### Minimum direct gap and electron affinity for a set of films that contain sulfur

The table lists the minimum direct gap and electron affinity of 8 films that contain sulfur. All values were calculated with LDA in PySCF. Relaxation of the structures was done earlier, with r2SCAN.

```
crystal	crystal structure	film	minimum direct gap (eV)	electron affinity (eV)
Pb7SeS6(100)	C2/m	8.6 Å	0.64	4.4
Ag2S(100)	P4_32_12	8.9 Å	0.84	4.9
Pb3Se2S(001)	Immm	12.8 Å	0.84	4.1
HfSnS4(110)	Imma	5.1 Å	1.07	5.2
Cd3SeS2(110)	Cmc2_1	12.6 Å	1.35	4.7
Pb2SeS(100)	P4/nmm	4.2 Å	1.61	3.6
K4HfCS6(010)	Imm2	11.3 Å	1.92	3.1
KBiS2(11-20)	R-3m	8.2 Å	1.93	2.7
```

The largest value of the minimum direct gap is 1.93 eV, for KBiS2(11-20). The smallest is 0.64 eV, for Pb7SeS6(100). Crystals with a larger electron affinity mostly have a smaller minimum direct gap. HfSnS4(110) is an exception. Its electron affinity is larger than that of Pb7SeS6(100) (5.2 eV against 4.4 eV). But its minimum direct gap is larger: 1.07 eV against 0.64 eV.